### Calculated formation energy, volume per atom and density of states near the Fermi level of crystals of space group C2/m that contain tellurium

Listed below are 6 crystals of space group C2/m that contain tellurium together with their formation energy, volume per atom and density of states near the Fermi level. All values were calculated with PBEsol using VASP.

| crystal | formation energy (eV/atom) | volume per atom (Å³) | DOS within 0.2 eV of the Fermi level (states/eV per atom) |
|---|---|---|---|
| Hg2Sn2Te3Se | -0.2105 | 27.71 | 0.356 |
| Zn3Sn2Te5 | -0.1946 | 25.81 | 0.233 |
| Au3BiTe4 | -0.0782 | 26.23 | 0.356 |
| Ag3BiTe4 | -0.0563 | 26.36 | 0.385 |
| Ag3SbTe4 | -0.0447 | 25.50 | 0.402 |
| Cu3BiTe4 | 0.0121 | 23.80 | 0.405 |

Among the listed crystals, the density of states near the Fermi level is highest for Cu3BiTe4, at 0.405 states/eV per atom, and lowest for Zn3Sn2Te5, at 0.233 states/eV per atom. A tendency can be seen for the formation energy to be higher in crystals whose density of states near the Fermi level is higher. An exception is found for Hg2Sn2Te3Se and Zn3Sn2Te5: the density of states near the Fermi level of Hg2Sn2Te3Se is higher (0.356 states/eV per atom against 0.233 states/eV per atom), yet its formation energy is lower (-0.2105 eV/atom against -0.1946 eV/atom). A steady fall in density of states near the Fermi level is seen down the group: Cu3BiTe4 0.405 states/eV per atom, Ag3BiTe4 0.385 states/eV per atom, Au3BiTe4 0.356 states/eV per atom.